### Table of density of states near the Fermi level, lattice parameter c and mean nearest-neighbour distance for crystals of the WC type

We calculated the density of states near the Fermi level, lattice parameter c and mean nearest-neighbour distance of 14 crystals of the WC type with PBE in GPAW. The table reports the results.

```
crystal  DOS within 0.2 eV of the Fermi level (states/eV per atom)  c (Å)  mean nearest-neighbour distance (Å)
YZr                                                            1.5   5.38                                 3.33
NiAu                                                           1.4   4.37                                 2.72
YTe                                                            1.4   4.04                                 3.11
ZrGa                                                           1.2   4.76                                 2.98
LiHf                                                           1.1   5.46                                 2.97
HfGa                                                           1.1   4.64                                 2.94
CoPd                                                           1.0   4.26                                 2.64
MgHf                                                           0.8   5.46                                 3.05
MoN                                                            0.6   2.85                                 2.18
MoGe                                                           0.4   3.61                                 2.58
ZnAl                                                           0.3   4.69                                 2.81
WSi                                                            0.3   3.52                                 2.53
SiC                                                            0.3   2.57                                 2.10
TaN                                                            0.0   2.90                                 2.24
```

The lattice parameter c broadly follows the mean nearest-neighbour distance. Compare YTe with ZnAl. The mean nearest-neighbour distance is 3.11 Å for YTe and 2.81 Å for ZnAl. The lattice parameter c, however, is 4.04 Å for YTe and 4.69 Å for ZnAl, so it is smaller for YTe. The mean nearest-neighbour distance ranges from 2.10 Å for SiC to 3.33 Å for YZr.